Computed minimum optical phonon frequency, maximum zone-centre phonon frequency without LO shift and shear modulus for crystals that contain phosphorus

Here we look at 10 crystals that contain phosphorus. For each one, the minimum optical phonon frequency, maximum zone-centre phonon frequency without LO shift and shear modulus were computed with PET-OMat-S, using UPET 0.3.1, and the results are collected in the table.

```
crystal,min. optical phonon at Γ (cm⁻¹),"max. phonon at Γ, no LO shift (cm⁻¹)",shear modulus (GPa)
TaVP2 (Imm2),174,384,107
ScMnNi2P2 (Pmc2_1),122,396,72
Ti2AlPd2P (R3m),95,321,47
CoNi2Cu3P3 (Amm2),87,374,35
In2AsP (P-4m2),60,281,29
In8As5P3 (Amm2),46,300,28
Cs4PBr (R-3m),31,173,4
GaIn7Sb7P (Cm),26,295,21
Ta2Nb2WP5 (R-3m),-36,375,57
Li2AlPTe (P4/mmm),-58,440,22
```

The highest shear modulus belongs to TaVP2 (107 GPa), the lowest to Cs4PBr (4 GPa). In this table, minimum optical phonon frequency and shear modulus tend to move in the same direction, with a higher minimum optical phonon frequency in most cases pairing with a higher shear modulus. The trend breaks for In2AsP and Ta2Nb2WP5: In2AsP has a higher minimum optical phonon frequency (60 cm⁻¹, against -36 cm⁻¹ for Ta2Nb2WP5), but the shear modulus of In2AsP is lower, at 29 GPa against 57 GPa. In the table of phonon frequencies, a negative value stands for an imaginary frequency. An imaginary frequency means that the structure is not stable in this form.